Crystals that contain arsenic: density, volume per atom and minimum direct gap

Listed are 15 crystals that contain arsenic together with their density, volume per atom and minimum direct gap. The numbers come from calculations with SG4, run in VASP. The mean atomic mass column is derived from the formula and is not a computed property.

```
crystal	structure	density (g/cm³)	volume per atom (Å³)	minimum direct gap (eV)	mean atomic mass (u)
Al4GaAs3N2	I-4m2	4.2	17.03	1.028	43
Al4GaAs3P2	I-4m2	3.6	21.70	1.368	46
AlGaAsP	R3m	3.9	21.35	1.196	51
AlAs	zinc blende	3.7	22.74	1.920	51
B2SbAs	R3m	5.8	15.64	1.401	55
AlInAsP	R3m	4.3	23.95	1.222	62
Al2SbAs	R3m	4.0	25.83	0.392	63
Al2Ga3As5	Imm2	4.7	22.64	1.028	64
Al4GaSb2As3	I-4m2	4.3	25.02	0.576	65
Ga3AlAs4	R3m	4.9	22.64	0.697	67
Cd2Ge2AsP3	C2	4.9	22.69	0.619	67
GaAs	zinc blende	5.3	22.55	0.508	72
SrZn2As2	P-3m1	5.6	21.82	0.353	74
Ga3InAs4	P-43m	5.4	23.88	0.155	78
AlTlAsP	R3m	5.7	24.70	0.208	84
```

There is a general tendency for a larger minimum direct gap to go with a lower mean atomic mass. Do not expect it to hold for every pair. Compare B2SbAs with Al4GaAs3N2. The minimum direct gap is 1.401 eV for B2SbAs and 1.028 eV for Al4GaAs3N2, so B2SbAs has the larger minimum direct gap. Even so, its mean atomic mass is higher: 55 u against 43 u.

The series AlGaAsP 1.196 eV, AlInAsP 1.222 eV, AlTlAsP 0.208 eV replaces one element by the next one down its group each time. The minimum direct gap does not change in one direction throughout. At 1.920 eV, AlAs tops the table in minimum direct gap, while Ga3InAs4 sits at the bottom with 0.155 eV.